## Computed band gaps: crystals that contain fluorine

The band gaps shown here for 7 crystals that contain fluorine are calculated values. GPAW 26.7.0 was used, with HSE06@PBE as the method. The crystal structures had been relaxed with r2SCAN+rVV10 before these calculations. Mean atomic masses are taken from the formulas and are not results of the calculations.

```
crystal            mean atomic mass (u)  band gap (eV)
Sn2OF2 (C2/m)                      58.3           3.04
TlF (Pbcm)                        111.7           3.52
SnPbF4 (P4/nmm)                    67.0           4.13
Ba2GeSnF8 (P4mm)                   51.5           4.47
Sr2GeSnF8 (P4mm)                   43.2           4.61
Ca2GeSnF8 (P4mm)                   35.3           4.68
GeF2 (P2_12_12_1)                  36.9           5.09
```

The largest band gap in the table is found for GeF2 (5.09 eV), the smallest for Sn2OF2 (3.04 eV). When the crystals are compared by mean atomic mass, those with the higher values are mostly found to have a smaller band gap. This does not hold for every pair. TlF has a higher mean atomic mass than Sn2OF2 (111.7 u against 58.3 u), but a larger band gap (3.52 eV against 3.04 eV). A steady fall in band gap is seen down the group: Ca2GeSnF8 4.68 eV, Sr2GeSnF8 4.61 eV, Ba2GeSnF8 4.47 eV. The 4 crystals that contain germanium have a mean band gap of 4.71 eV, the others one of 3.56 eV.